## Films with (10-10) faces and their work function and density of states near the Fermi level

This table covers 8 films with (10-10) faces. It shows the work function and density of states near the Fermi level of each. The values were computed with LDA, using SIESTA 5.4.2. All structures had been relaxed with PBEsol before this step.

```
crystal	crystal structure	film	work function (eV)	DOS within 0.2 eV of the Fermi level (states/eV per atom)
Hf2CN(10-10)	P-3m1	5.5 Å	3.06	0.770
HfTiC2(10-10)	R-3m	5.5 Å	3.92	0.648
TiTaC2(10-10)	R-3m	5.4 Å	4.14	0.631
NiTe(10-10)	NiAs type	6.9 Å	4.69	0.580
Pt2Te3Se(10-10)	–	14 Å, Se at the surface	5.53	0.412
Ta2NbC3(10-10)	P-3m1	10.9 Å	4.27	0.404
Zr3CN2(10-10)	P-3m1	8.5 Å	3.32	0.345
ZrN(10-10)	NiAs type	5.5 Å	3.73	0.221
```

There is no clear trend of the density of states near the Fermi level with the work function in this table. The 3 crystals that contain nitrogen have a mean work function of 3.37 eV. The remaining crystals average 4.51 eV.